### Calculated change in volume per atom and distance to the site's neighbours for point defects in crystals that contain cobalt

This table gathers calculated change in volume per atom and distance to the site's neighbours for 15 point defects in crystals that contain cobalt. The calculations were done in UPET with PET-OMat-S.

\begin{tabular}{lrrrr}
\hline
crystal & crystal structure & defect & change in volume (\%) & mean distance to neighbours (Å) \\
\hline
Al2CoRh & P4/mmm & 12.5\% Zn & 1.5 & 2.5763 \\
Co2NiRh & Pmm2 & 6.25\% Ru & 0.9 & 2.5811 \\
FeCo4Ni3 & P3m1 & 6.25\% Ga & 1.5 & 2.5170 \\
Fe7Co & Im-3m & 7.14\% Zn & 1.4 & 2.5038 \\
CoNiGe2 & Pmc2\_1 & 25\% Fe, +2\% biaxial strain in the (100) plane & -0.3 & 2.5783 \\
CoNiPd & P3m1 & 25\% Ag & 4.5 & 2.6781 \\
TiCo3 & Cu3Au type & Zr-doped, cell of 32 atoms & 1.7 & 2.6031 \\
CoSn2 & I4/mcm & 25\% Sb & 0.7 & 3.1772 \\
CoPdSi & P-62m & Ge-doped, cell of 27 atoms & 0.9 & 2.4322 \\
VCo2Sn & Heusler & Mn-doped, cell of 32 atoms & 0.0 & 2.6439 \\
Co & fcc & 12.5\% Hf & 9.4 & 2.5618 \\
BaCoO3 & P6\_3/mmc & 16.7\% Sr & -1.7 & 2.8952 \\
CoSi & P2\_13 & 6.25\% Fe & 0.0 & 2.5333 \\
Li4Co3OF8 & Cm & Fe-doped, cell of 48 atoms & 0.5 & 2.1180 \\
AlCo & CsCl type & Mo-doped, cell of 32 atoms & 1.5 & 2.4810 \\
\hline
\end{tabular}

Of the crystals in the table, CoSn2 with 25% Sb has the largest distance to the site's neighbours, at 3.1772 Å, and Fe-doped Li4Co3OF8 has the smallest distance to the site's neighbours, at 2.1180 Å. Knowing the distance to the site's neighbours of a crystal here tells us little about its change in volume per atom. A similar distance to the site's neighbours does not mean a similar change in volume per atom: Co with 12.5% Hf has 2.5618 Å and CoSi with 6.25% Fe has 2.5333 Å, but their changes in volume per atom are 9.4 % and 0.0 %.